**Films that contain oxygen: electron affinity, ionisation energy and minimum direct gap**

We run HSE06@PBE calculations in GPAW on 18 films that contain oxygen and collect their electron affinity, ionisation energy and minimum direct gap in the table below. Before these calculations, we relax the crystal structures with a different method, LDA.

<table>
<tr><th>crystal</th><th>crystal structure</th><th>film</th><th>electron affinity (eV)</th><th>ionisation energy (eV)</th><th>minimum direct gap (eV)</th></tr>
<tr><td>SnSiO4(010)</td><td>Cmmm</td><td>6.4 Å</td><td>5.34</td><td>8.839</td><td>3.541</td></tr>
<tr><td>HfSnO4(100)</td><td>Cmmm</td><td>13.4 Å</td><td>5.44</td><td>8.698</td><td>3.425</td></tr>
<tr><td>SnO2(100)</td><td>I4_1/amd</td><td>4.0 Å</td><td>5.12</td><td>8.690</td><td>3.633</td></tr>
<tr><td>Ga2O3(100)</td><td>C2/m</td><td>5.9 Å</td><td>4.17</td><td>8.328</td><td>4.154</td></tr>
<tr><td>Al2O3(100)</td><td>C2/m</td><td>17.0 Å</td><td>1.82</td><td>8.114</td><td>6.545</td></tr>
<tr><td>MgSnO3(11-20)</td><td>R-3</td><td>10.5 Å</td><td>5.01</td><td>8.086</td><td>3.080</td></tr>
<tr><td>MgSiO3(11-20)</td><td>R-3</td><td>9.4 Å</td><td>2.46</td><td>8.051</td><td>5.588</td></tr>
<tr><td>LiNbO3(11-20)</td><td>R3c</td><td>5.1 Å</td><td>2.29</td><td>7.788</td><td>5.498</td></tr>
<tr><td>Ta2O5(001)</td><td>C2/m</td><td>6.9 Å</td><td>3.07</td><td>7.634</td><td>4.590</td></tr>
<tr><td>In2O3(0001)</td><td>R-3c</td><td>9.6 Å</td><td>4.56</td><td>7.553</td><td>2.989</td></tr>
<tr><td>GaInO3(0001)</td><td>R-3</td><td>14.0 Å</td><td>3.85</td><td>7.340</td><td>3.487</td></tr>
<tr><td>TaNbO5(100)</td><td>Pmn2_1</td><td>9.5 Å</td><td>3.21</td><td>7.284</td><td>4.228</td></tr>
<tr><td>HfO2(100)</td><td>P4_2/nmc</td><td>7.1 Å</td><td>1.39</td><td>6.885</td><td>5.566</td></tr>
<tr><td>Li3AlGa2O6(100)</td><td>C2/m</td><td>8.6 Å</td><td>2.64</td><td>6.501</td><td>3.865</td></tr>
<tr><td>Ag2O(111)</td><td>Pn-3m</td><td>10.7 Å</td><td>4.45</td><td>5.881</td><td>1.426</td></tr>
<tr><td>CaZrO3(11-20)</td><td>P3m1</td><td>7.1 Å</td><td>0.89</td><td>5.689</td><td>4.938</td></tr>
<tr><td>LaYO3(010)</td><td>P2_1/m</td><td>5.6 Å</td><td>1.09</td><td>4.929</td><td>4.006</td></tr>
<tr><td>Ba2SnO4(001)</td><td>I4/mmm</td><td>6.6 Å</td><td>1.05</td><td>4.876</td><td>3.945</td></tr>
</table>

When the ionisation energy goes up, the electron affinity mostly goes up with it. Take Al2O3(100) and Ag2O(111). The ionisation energy of Al2O3(100) is higher, 8.114 eV against 5.881 eV, but its electron affinity, 1.82 eV, is smaller than that of Ag2O(111), 4.45 eV. The ionisation energy doesn't separate Al2O3(100) from MgSnO3(11-20) (8.114 eV against 8.086 eV), but the electron affinity does: 1.82 eV against 5.01 eV.